**Point defects in crystals that contain silicon: change in volume per atom and distance to the site's neighbours**

The table below gives the change in volume per atom and distance to the site's neighbours of 7 point defects in crystals that contain silicon, calculated with PBEsol in Quantum ESPRESSO 7.5.

```
crystal,crystal structure,defect,change in volume (%),mean distance to neighbours (Å)
CoSi,R3,"25% Fe, +1.6% biaxial strain in the (111) plane",0.0,2.53
TiCo2NiSi2,Pmc2_1,25% Al,1.3,2.57
Co4Si3Ge,R3,12.5% Pt,4.0,2.62
Ti3Co3SiGe2,P-62m,16.7% As,-0.1,2.51
Si3Pb,R3m,4.76% As,0.6,2.61
Si5Ge,C2/m,"P-doped, cell of 36 atoms",-0.6,2.35
La2FeCoSi2,P-4m2,"Pt-doped, cell of 24 atoms",1.2,2.43
```

Of the crystals in the table, Co4Si3Ge with 12.5% Pt has the largest change in volume per atom, at 4.0 %, and P-doped Si5Ge has the smallest change in volume per atom, at −0.6 %. Crystals with a larger distance to the site's neighbours tend, on the whole, to have a larger change in volume per atom as well. An exception can be seen in CoSi with 25% Fe, whose distance to the site's neighbours (2.53 Å) is larger than that of Pt-doped La2FeCoSi2 (2.43 Å), while its change in volume per atom (0.0 %) is smaller than that of Pt-doped La2FeCoSi2 (1.2 %). For Co4Si3Ge with 12.5% Pt and Si3Pb with 4.76% As, the distance to the site's neighbours hardly differs (2.62 Å against 2.61 Å), while the change in volume per atom differs clearly (4.0 % against 0.6 %).